Table of lattice parameter a, maximum zone-centre phonon frequency without LO shift and elastic constant C44 for crystals of space group P312 that contain nitrogen

Listed below are the lattice parameter a, maximum zone-centre phonon frequency without LO shift and elastic constant C44 of 6 crystals of space group P312 that contain nitrogen. All values were calculated with PET-OMAD-S using UPET 0.3.1.

```
crystal    a (Å)  max. phonon at Γ, no LO shift (cm⁻¹)  C44 (GPa)
Ta6CN2      5.30                                   690        154
ZrHfMo4N6   5.01                                   583        228
V6PN2       5.13                                   654        130
V6AsN2      5.27                                   657        120
V6SbN2      5.50                                   664         82
V6BiN2      5.54                                   643         61
```

Where the lattice parameter a is larger, the elastic constant C44 is usually lower. This does not hold for Ta6CN2 and V6PN2. The lattice parameter a of Ta6CN2 is larger, 5.30 Å against 5.13 Å, while its elastic constant C44 is higher, 154 GPa against 130 GPa.

An elastic constant C44 of 228 GPa is calculated for ZrHfMo4N6, the highest value in the table. The lowest, 61 GPa, belongs to V6BiN2. The series V6PN2 130 GPa, V6AsN2 120 GPa, V6SbN2 82 GPa, V6BiN2 61 GPa follows one element down its group, and the elastic constant C44 is lower at each step.